Calculated minimum optical phonon frequency, maximum zone-centre phonon frequency without LO shift and density for crystals of four elements

Here we have 12 crystals of four elements, and for each one the minimum optical phonon frequency, maximum zone-centre phonon frequency without LO shift and density were calculated with PET-OMat-S, using UPET 0.3.1.

| crystal | min. optical phonon at Γ (cm⁻¹) | max. phonon at Γ, no LO shift (cm⁻¹) | density (g/cm³) |
|---|---|---|---|
| ErYZnCd (F-43m) | 81.2 | 132.2 | 7.4 |
| ZnSnSbP (Pmm2) | 57.8 | 275.3 | 5.0 |
| Na2Al2SiGe (P4mm) | 94.8 | 350.7 | 2.6 |
| Ti3Al3RhRu5 (P4mm) | 59.6 | 363.0 | 8.2 |
| Al3NiCuRu (P4mm) | 118.8 | 382.6 | 6.5 |
| NiCuSn2O6 (R3) | 114.8 | 570.1 | 6.5 |
| Be4CdSe4S (Imm2) | 54.0 | 580.9 | 4.4 |
| TiTaNb2N4 (P4/mmm) | -194.2 | 619.9 | 9.1 |
| YSc2Al3N6 (C2/m) | -192.9 | 670.6 | 4.3 |
| Si4Ge3Sn2C3 (Cm) | 44.6 | 691.6 | 4.8 |
| Li2IrMoO6 (R3) | 140.1 | 789.0 | 6.5 |
| Zr2TiMoB8 (Pmmm) | 175.0 | 790.1 | 6.0 |

TiTaNb2N4 comes out with the highest density in the table, 9.1 g/cm³, while Na2Al2SiGe has the lowest, 2.6 g/cm³. In this table the maximum zone-centre phonon frequency without LO shift and the density don't show any clear relation to each other. If you split the table, the 3 crystals that contain titanium come to a mean density of 7.8 g/cm³, and the rest to 5.3 g/cm³.

One thing to watch in this table is how imaginary frequencies are written. They show up as negative numbers, and any negative entry tells us the structure isn't stable in this form. Keep in mind that the calculations say nothing about whether each crystal can be made, and some of these exist only on paper.